**Calculated density of states near the Fermi level, lattice parameter b and mean nearest-neighbour distance for crystals of space group Pmm2 that contain silver**

For 6 crystals of space group Pmm2 that contain silver, the density of states near the Fermi level, lattice parameter b and mean nearest-neighbour distance were computed at the AM05 level with SIESTA 5.4.2. The values are given in the table.

| crystal | DOS within 0.2 eV of the Fermi level (states/eV per atom) | b (Å) | mean nearest-neighbour distance (Å) |
|---|---|---|---|
| Ag3Pd3Sn2 | 0.378 | 5.8471 | 2.84 |
| Cu3Ag3Sn2 | 0.267 | 5.7764 | 2.76 |
| In2Cu3Ag3 | 0.321 | 5.7735 | 2.75 |
| Cu3Ag3Bi2 | 0.370 | 5.7643 | 2.71 |
| Ni3Ag3Sn2 | 0.637 | 5.7102 | 2.71 |
| Al2Cu3Ag3 | 0.314 | 5.5078 | 2.65 |

Among these crystals, the lattice parameter b was largest for Ag3Pd3Sn2, with 5.8471 Å, and smallest for Al2Cu3Ag3, with 5.5078 Å. Across the table, the lattice parameter b and the mean nearest-neighbour distance mostly increased together.